For 11 crystals of space group I4/mmm, the table reports density of states near the Fermi level and formation energy as obtained from calculations with vdW-DF-C09. These calculations were carried out in SIESTA.

| crystal | DOS within 0.2 eV of the Fermi level (states/eV per atom) | formation energy (eV/atom) |
|---|---|---|
| MoAs2 | 0.701 | 0.03 |
| MgCu2 | 0.306 | −0.02 |
| HgGe4S5 | 0.127 | −0.55 |
| Cd5Te4S | 0.348 | −0.31 |
| WAs2 | 0.678 | 0.25 |
| Li2PdH2 | 0.084 | −0.48 |
| Cu2PdH2 | 0.222 | 0.02 |
| PdP2 | 0.517 | 0.16 |
| NbAs2 | 0.484 | −0.40 |
| PdPb2 | 0.594 | −0.14 |
| TaAs2 | 0.456 | −0.25 |

Of the crystals listed, WAs2 has the highest formation energy, at 0.25 eV/atom. The lowest formation energy belongs to HgGe4S5, at −0.55 eV/atom. Where the formation energy is higher, the density of states near the Fermi level is usually higher as well. The trend does not hold for Cu2PdH2 relative to NbAs2. The formation energy is higher for Cu2PdH2 (0.02 eV/atom) than for NbAs2 (−0.40 eV/atom). The density of states near the Fermi level of Cu2PdH2 (0.222 states/eV per atom) is nonetheless lower than that of NbAs2 (0.484 states/eV per atom).